Calculated density and Debye temperature in crystals of two elements

The table lists density and Debye temperature for 11 crystals of two elements. All values were calculated with PET-OMAD-S in UPET.

```json
[
  {"crystal": "ZrO2 (Pnma)", "density (g/cm³)": 3.26, "elastic Debye temperature (K)": 327},
  {"crystal": "MoO3 (Cmcm)", "density (g/cm³)": 4.24, "elastic Debye temperature (K)": 464},
  {"crystal": "Mg2Cd (Cmcm)", "density (g/cm³)": 4.27, "elastic Debye temperature (K)": 244},
  {"crystal": "CaLa3 (Cu3Au type)", "density (g/cm³)": 5.30, "elastic Debye temperature (K)": 126},
  {"crystal": "Ge5C3 (P-43m)", "density (g/cm³)": 5.79, "elastic Debye temperature (K)": 527},
  {"crystal": "Al2Ir (P4/mmm)", "density (g/cm³)": 8.08, "elastic Debye temperature (K)": 396},
  {"crystal": "Mg3W2 (Fmmm)", "density (g/cm³)": 8.47, "elastic Debye temperature (K)": 325},
  {"crystal": "RhRu (P4/mmm)", "density (g/cm³)": 12.64, "elastic Debye temperature (K)": 553},
  {"crystal": "Ta3Ga2 (P4/mbm)", "density (g/cm³)": 13.99, "elastic Debye temperature (K)": 354},
  {"crystal": "Cu4Au3 (Imm2)", "density (g/cm³)": 14.46, "elastic Debye temperature (K)": 221},
  {"crystal": "Au3Pt5 (I4/mmm)", "density (g/cm³)": 20.75, "elastic Debye temperature (K)": 186}
]
```

Sorting the table by the Debye temperature does not bring the densities into any clear order. The Debye temperature is highest for RhRu (553 K). It is lowest for CaLa3 (126 K).